**Table of density of states near the Fermi level and work function: films that contain hafnium**

The table lists density of states near the Fermi level and work function for 12 films that contain hafnium, calculated with PBEsol in CP2K 2026.2. The structures used here were relaxed with PBE in advance.

| crystal | crystal structure | film | DOS within 0.2 eV of the Fermi level (states/eV per atom) | work function (eV) |
|---|---|---|---|---|
| ZrHf2TaSi4(100) | – | 11 Å, Ta at the surface | 0.439 | 4.33 |
| HfAl(11-20) | WC type | 6.1 Å | 0.512 | 3.34 |
| HfTiCN(11-20) | R3m | 7.9 Å | 0.283 | 3.39 |
| ZrHfTi2N4(11-20) | R-3m | 7.8 Å | 0.521 | 3.02 |
| HfNbN2(010) | C2/m | 7.7 Å | 0.606 | 3.99 |
| Hf2Ta5B7(110) | – | 11 Å, Hf at the surface | 0.450 | 3.79 |
| HfN(110) | rock salt | 12.8 Å | 0.485 | 3.73 |
| HfCoNiSi2(100) | I-4m2 | 7.5 Å | 0.775 | 4.58 |
| ScHfRu2(110) | P4/mmm | 6.8 Å | 1.038 | 4.53 |
| Hf2TiN3(001) | I4/mmm | 6.7 Å | 0.382 | 2.43 |
| HfMoP2(010) | Imm2 | 8.6 Å | 0.541 | 4.66 |
| Zr2HfN3(100) | C2/m | 20.6 Å | 0.337 | 2.49 |

A larger work function tends to go with a higher density of states near the Fermi level. Compare ZrHf2TaSi4(100) with ZrHfTi2N4(11-20). With 4.33 eV, ZrHf2TaSi4(100) has the larger work function (against 3.02 eV), yet its density of states near the Fermi level of 0.439 states/eV per atom is lower than the 0.521 states/eV per atom of ZrHfTi2N4(11-20). Another exception: HfTiCN(11-20) has a larger work function than Hf2TiN3(001) (3.39 eV against 2.43 eV) and still a lower density of states near the Fermi level (0.283 states/eV per atom against 0.382 states/eV per atom). Work function ranges from 2.43 eV for Hf2TiN3(001) to 4.66 eV for HfMoP2(010). The 6 entries that contain nitrogen average 3.18 eV in work function, against 4.21 eV for all other entries.